### Survey of change in volume per atom and density of states near the Fermi level in point defects in crystals that contain titanium

The table below lists the change in volume per atom and density of states near the Fermi level of 18 point defects in crystals that contain titanium, all calculated with r2SCAN+D3(BJ)-ATM in the unnamed code.

| crystal | crystal structure | defect | change in volume (%) | DOS within 0.4 eV of the Fermi level (states/eV per atom) |
|---|---|---|---|---|
| TiN | rock salt | Ba-doped, cell of 54 atoms | 4.1 | 0.4 |
| TiTe2 | CdI2 type | Sb-doped, cell of 27 atoms | 3.1 | 0.4 |
| HfTi4N5 | R-3m | 5% S | 2.6 | 0.4 |
| ScTi3N4 | R-3m | 8.33% Nb | 0.9 | 0.4 |
| TiSe2 | CdI2 type | Cd-doped, cell of 27 atoms | 0.9 | 0.3 |
| Ti3Ta3Al2C4 | P3m1 | 8.33% Ag | 0.6 | 0.3 |
| Ti2CN | C2/m | 25% O | 0.4 | 0.4 |
| ZrHfTi2Si8 | Cm | 12.5% Ta | 0.2 | 0.3 |
| HfTiSi2Ge2 | F222 | 12.5% Sc | 0.1 | 0.3 |
| Hf4Ti3N7 | R-3m | 3.57% O | 0.1 | 0.3 |
| Ti2Pd | I4/mmm | 11.1% Pt | −0.1 | 0.7 |
| Ti5C2N3 | C2/m | O-doped, cell of 30 atoms | −0.2 | 0.3 |
| ZrHfTiN3 | P3m1 | 11.1% Sc | −0.3 | 0.3 |
| TiAu2 | I4/mmm | Zn-doped, cell of 27 atoms | −0.4 | 0.5 |
| Ti2GaC | P6_3/mmc | N-doped, cell of 32 atoms | −0.7 | 0.3 |
| TiB2 | P6/mmm | V-doped, cell of 24 atoms | −1.2 | 0.2 |
| TiAl3 | I4/mmm | 25% V | −1.8 | 0.4 |
| Ti2N | I4_1/amd | 25% V | −3.7 | 0.5 |

In this table, the change in volume per atom and the density of states near the Fermi level show no clear relation to each other. Among these crystals, Ba-doped TiN has the largest change in volume per atom, at 4.1 %, while Ti2N with 25% V has the smallest change in volume per atom, at −3.7 %.